**Point defects in crystals that contain indium: change in volume per atom, distance to the site's neighbours and maximum gap near the Fermi level**

This table covers 19 point defects in crystals that contain indium. For each, it gives the change in volume per atom, distance to the site's neighbours and maximum gap near the Fermi level, calculated with r2SCAN+D3(BJ) in the unnamed plane-wave code.

| crystal | crystal structure | defect | change in volume (%) | mean distance to neighbours (Å) | max. gap near the Fermi level (eV) |
|---|---|---|---|---|---|
| In4As3P | Cmm2 | 8.33% Sn | 1.34 | 2.738 | 0.207 |
| GaInAs2 | P3m1 | Zn-doped, cell of 32 atoms | −1.85 | 2.427 | 0.311 |
| AlIn5As6 | Cm | Se-doped, cell of 36 atoms | 1.05 | 2.683 | 0.390 |
| Ga2In2TeSe3 | R3m | As-doped, cell of 32 atoms | −1.20 | 2.445 | 0.401 |
| InCuTe2 | I-42d | S-doped, cell of 32 atoms | −2.13 | 2.425 | 0.424 |
| Ga2In2As3P | R3m | Sn-doped, cell of 32 atoms | 1.01 | 2.589 | 0.455 |
| In8TeSe6S | Cm | 12.5% Zn | −3.14 | 2.497 | 0.488 |
| GaInN2 | Cm | P-doped, cell of 36 atoms | 3.31 | 2.314 | 0.524 |
| AlIn3N4 | Pm | Ge-doped, cell of 32 atoms | 1.00 | 1.919 | 0.539 |
| In2O3 | R-3c | Si-doped, cell of 30 atoms | 8.24 | 2.135 | 0.599 |
| InCuO2 | R-3m | 12.5% S | 3.22 | 2.131 | 0.745 |
| GaInTeSe | R3m | 6.25% Si | −0.24 | 2.592 | 0.864 |
| In2S3 | R-3c | Br-doped, cell of 30 atoms | 2.82 | 2.940 | 0.920 |
| AlGa5In2Se8 | P3m1 | Si-doped, cell of 64 atoms | −0.25 | 2.394 | 0.957 |
| InSe | R3m | 7.14% Ir | −5.63 | 2.609 | 1.007 |
| GaInP2 | R3m | Cd-doped, cell of 28 atoms | −0.42 | 2.502 | 1.103 |
| YSc2In2N5 | R3m | Zr-doped, cell of 40 atoms | −0.99 | 2.277 | 1.341 |
| ScAlGa2In2N6 | Cm | Se-doped, cell of 36 atoms | 3.88 | 2.537 | 1.530 |
| In2Si2O7 | C2/m | Zr-doped, cell of 44 atoms | 1.07 | 2.112 | 3.643 |

We find no clear link between distance to the site's neighbours and maximum gap near the Fermi level in these crystals. Compare InCuO2 with 12.5% S and Zr-doped In2Si2O7. Their distances to the site's neighbours, 2.131 Å and 2.112 Å, are almost equal. Their maximum gaps near the Fermi level, 0.745 eV and 3.643 eV, are clearly different. For maximum gap near the Fermi level, Zr-doped In2Si2O7 stands at the top with 3.643 eV. In4As3P with 8.33% Sn stands at the bottom with 0.207 eV. The mean maximum gap near the Fermi level is 1.662 eV among the 3 crystals that contain oxygen and 0.716 eV among the remaining ones.